# Calculated lattice parameter a and shear modulus of crystals of space group Cmmm that contain oxygen

Below are 10 crystals of space group Cmmm that contain oxygen with their lattice parameter a and shear modulus. All values were calculated with rigid-ion Morse using LAMMPS.

| crystal | a (Å) | shear modulus (GPa) |
|---|---|---|
| Ti2Sn3O10 | 6.6033 | 123 |
| TiSnO4 | 6.5277 | 124 |
| Mg3ZnO4 | 5.9712 | 104 |
| BaSr2Zr3O9 | 5.9008 | 101 |
| TiGeO4 | 6.3226 | 146 |
| Sr3ZrTi2O9 | 5.6181 | 97 |
| BaSr2Ti3O9 | 5.5906 | 92 |
| Ba3ZrSn2O9 | 5.8614 | 96 |
| Sr3ZrSn2O9 | 5.7896 | 95 |
| Sr3Zr2SnO9 | 5.8334 | 97 |

On the whole, a larger lattice parameter a goes along with a higher shear modulus in this table. Ti2Sn3O10 and TiGeO4 go against the trend. With 6.6033 Å against 6.3226 Å, Ti2Sn3O10 has the larger lattice parameter a, yet its shear modulus of 123 GPa is lower than the 146 GPa of TiGeO4. The highest shear modulus in the table belongs to TiGeO4, at 146 GPa, and the lowest shear modulus belongs to BaSr2Ti3O9, at 92 GPa.